**Films that contain hafnium: work function, mean nearest-neighbour distance and surface energy**

The following table collects the calculated work function, mean nearest-neighbour distance and surface energy of 10 films that contain hafnium. The calculations were carried out in VASP at the PBEsol level.

| crystal | crystal structure | film | work function (eV) | mean nearest-neighbour distance (Å) | surface energy (J/m²) |
|---|---|---|---|---|---|
| HfMoSi(100) | Pnma | 13.8 Å | 3.38 | 2.553 | 3.17 |
| Hf2Au(001) | I4/mmm | 11.5 Å | 4.12 | 2.912 | 2.92 |
| HfPtSi(001) | Pnma | 11.3 Å | 4.21 | 2.537 | 2.62 |
| Hf2ZnRe(110) | Heusler | 9.2 Å | 4.36 | 2.736 | 2.08 |
| HfNiSi2(100) | Pmn2_1 | 3.8 Å | 4.48 | 2.386 | 1.71 |
| HfTiCN(110) | P4/mmm | 8.8 Å | 3.18 | 2.124 | 1.69 |
| Hf2TiC2O(110) | I4/mmm | 9.1 Å | 3.26 | 2.142 | 1.55 |
| HfWO4(010) | Cmmm | 10.4 Å | 3.44 | 1.983 | 1.03 |
| CeHfN2(110) | P4/mmm | 7.1 Å | 1.87 | 2.274 | 1.00 |
| HfPt2TeSe5(010) | Cm | 5.6 Å | 5.05 | 2.473 | 0.86 |

The surface energy and the mean nearest-neighbour distance tend to rise together across the table. A counterexample is provided by HfTiCN(110) and HfPt2TeSe5(010). The surface energy is 1.69 J/m² for HfTiCN(110) and 0.86 J/m² for HfPt2TeSe5(010), so that of HfTiCN(110) is higher. The mean nearest-neighbour distance is 2.124 Å for HfTiCN(110) and 2.473 Å for HfPt2TeSe5(010), so that of HfTiCN(110) is smaller. The mean nearest-neighbour distance ranges from 1.983 Å for HfWO4(010) to 2.912 Å for Hf2Au(001).